For 8 crystals of space group P3m1 that contain phosphorus, I calculated the density, band gap and lattice parameter a with rSCAN in VASP, and the results are in the table below. Only the mean atomic mass is not a result of the calculations, since it follows from the formula.

```
crystal,density (g/cm³),band gap (eV),mean atomic mass (u),a (Å)
GaIn2Sb2P,5.318,0.0,95.6,4.3835
In3As2P,5.284,0.3,87.5,4.2689
HgSiPN,6.585,0.3,68.4,3.6000
GaIn2P3,4.556,0.9,65.4,4.0653
NaPTeSe,3.412,0.2,65.1,4.5195
Ga3As2P,4.927,1.2,65.0,3.9587
Al3As2P,3.291,1.7,43.6,3.9632
GaAlP2,3.237,1.9,39.7,3.8509
```

Broadly speaking, a crystal with a larger lattice parameter a has a smaller band gap, but the pattern is not strict. Al3As2P and HgSiPN go the other way. The lattice parameter a is 3.9632 Å for Al3As2P and 3.6000 Å for HgSiPN, so larger for Al3As2P, but the band gap of Al3As2P is larger, 1.7 eV against 0.3 eV. The 3 crystals that contain indium have a mean lattice parameter a of 4.2392 Å, and the others one of 3.9785 Å. Looking at lattice parameter a, NaPTeSe comes out highest at 4.5195 Å and HgSiPN lowest at 3.6000 Å.